### Films that contain caesium: calculated surface energy and minimum direct gap

Listed below are the calculated surface energy and minimum direct gap of 14 films that contain caesium. The calculations were done with PBEsol in GPAW 26.7.0.

| crystal | crystal structure | film | surface energy (J/m²) | minimum direct gap (eV) |
|---|---|---|---|---|
| Cs2PtBr6(110) | Fm-3m | 15.0 Å | 0.106 | 1.26 |
| Cs2GeCl6(111) | Fm-3m | 11.8 Å | 0.073 | 2.29 |
| Cs5Sr2Sb3(100) | I4/mmm | 5.9 Å | 0.219 | 0.51 |
| CsInSe3(010) | P2_1/c | 11.8 Å | 0.147 | 1.59 |
| CsPbI3(010) | Pnma | 9.5 Å | 0.164 | 2.69 |
| CsCl(001) | rock salt | 13.8 Å | 0.096 | 4.75 |
| Cs2SnI6(111) | Fm-3m | 13.3 Å | 0.061 | 0.25 |
| CsSrCl3(110) | Cmcm | 12.4 Å | 0.272 | 4.72 |
| Cs3I2Br(100) | Cmmm | 6.3 Å | 0.123 | 3.44 |
| Cs3Rb3IBr2Cl3(010) | Cmm2 | 8.7 Å | 0.170 | 3.96 |
| Cs2PtC2(11-20) | P-3m1 | 11.2 Å | 0.273 | 1.11 |
| CsMgCl3(10-10) | P6_3/mmc | 6.2 Å | 0.107 | 5.13 |
| Cs2InAgF6(110) | Fm-3m | 6.4 Å | 0.295 | 2.51 |
| CsRb3CuIrC4(11-20) | P3m1 | 10.9 Å | 0.298 | 0.67 |

The surface energy does not follow the minimum direct gap in any obvious way here. The minimum direct gap ranges from 0.25 eV for Cs2SnI6(111) to 5.13 eV for CsMgCl3(10-10). The 5 crystals that contain chlorine have a mean minimum direct gap of 4.17 eV, compared with 1.56 eV for the remaining crystals. CsCl(001) and CsSrCl3(110) have nearly the same minimum direct gap (4.75 eV and 4.72 eV), but their surface energy differs clearly: 0.096 J/m² for CsCl(001) and 0.272 J/m² for CsSrCl3(110).